The quasiparticle mass enhancement, Sommerfeld coefficient and maximum instantaneous d-shell moment in this table belong to 16 crystals that contain copper and result from calculations with PBEsol+DMFT in w2dynamics. Before these calculations, another method, PBEsol, relaxed the structures. DMFT describes the paramagnet at 600 K. You do not need a calculation for the mean atomic mass, since the formula already gives it.

| crystal | structure | mass enhancement | mean atomic mass (u) | Sommerfeld coefficient γ (mJ/(K²·mol of atoms)) | max. instantaneous moment of a d shell (μB) |
|---|---|---|---|---|---|
| Ni2CuPt12 | I4/m | 1.2 | 168.13 | 4.8 | 1.05 |
| AlNiCuIr | Pmmm | 1.2 | 85.36 | 1.1 | 0.96 |
| HfTiCu3 | P4mm | 1.2 | 83.40 | 1.8 | 1.69 |
| Co3Cu5 | P2/m | 2.9 | 61.82 | 13.8 | 1.65 |
| NiCu | WC type | 2.0 | 61.12 | 3.8 | 1.00 |
| Ni5Cu3 | R-3m | 2.1 | 60.51 | 7.7 | 1.02 |
| Nd2CuO4 | I4/mmm | 1.7 | 59.43 | 0.4 | 0.76 |
| VCu2 | Immm | 1.5 | 59.34 | 3.0 | 2.04 |
| TiCu | Pmma | 1.3 | 55.71 | 4.1 | 1.70 |
| LiCuIr2O6 | R3 | 1.0 | 55.09 | 2.0 | 1.01 |
| GdYCuO4 | Cmcm | 2.0 | 53.39 | 0.5 | 0.79 |
| Ti4Al3CoCu8 | P4/mmm | 1.6 | 52.48 | 3.7 | 1.69 |
| SmCuO3 | cubic perovskite | 1.3 | 52.38 | 0.6 | 0.95 |
| NdCuO3 | cubic perovskite | 1.3 | 51.16 | 0.6 | 0.94 |
| LaCuO3 | cubic perovskite | 1.3 | 50.09 | 0.7 | 0.94 |
| YCuO3 | cubic perovskite | 1.3 | 40.09 | 0.6 | 0.95 |

Co3Cu5 has the largest Sommerfeld coefficient in the table, 13.8 mJ/(K²·mol of atoms), and Nd2CuO4 has the smallest, 0.4 mJ/(K²·mol of atoms). Sort the table by Sommerfeld coefficient, and the maximum instantaneous d-shell moment mostly increases along with it.

The tendency breaks for Ni5Cu3 and VCu2. With 7.7 mJ/(K²·mol of atoms) against 3.0 mJ/(K²·mol of atoms), the Sommerfeld coefficient of Ni5Cu3 is larger, yet its maximum instantaneous d-shell moment (1.02 μB) is smaller than that of VCu2 (2.04 μB). The trend also fails for NiCu and HfTiCu3. Here NiCu reaches a larger Sommerfeld coefficient than HfTiCu3 does (3.8 mJ/(K²·mol of atoms) and 1.8 mJ/(K²·mol of atoms)), while the maximum instantaneous d-shell moment of NiCu is smaller than that of HfTiCu3 (1.00 μB and 1.69 μB). If you average the Sommerfeld coefficient over the 7 crystals that contain oxygen, you get 0.8 mJ/(K²·mol of atoms). For the remaining crystals you get 4.9 mJ/(K²·mol of atoms).